### Computed density, lattice parameter a, formation energy and band gap of crystals of space group P3m1 that contain nitrogen

The table below lists the density, lattice parameter a, formation energy and band gap of 6 crystals of space group P3m1 that contain nitrogen, calculated with optB88-vdW in VASP 6.6.1.

```
crystal    density (g/cm³)  a (Å)  formation energy (eV/atom)  band gap (eV)
YScAlN3               4.89   3.20                       -1.73          0.421
YScGaN3               5.71   3.26                       -1.37          0.898
YScInN3               6.19   3.35                       -1.31          1.235
WMoN2                12.47   2.86                       -0.49          0.000
Al2InAsN2             4.64   3.53                       -0.46          0.000
Nb2CN                 6.31   3.31                       -0.41          0.000
```

The series YScAlN3 0.421 eV, YScGaN3 0.898 eV, YScInN3 1.235 eV replaces one element by the next one down its group, and each replacement raises the band gap. If you compare the band gap and the formation energy column, you will see that a larger band gap mostly goes with a lower formation energy. One exception is YScInN3, whose band gap of 1.235 eV is larger than the 0.421 eV of YScAlN3, whilst its formation energy, -1.31 eV/atom, is higher than -1.73 eV/atom.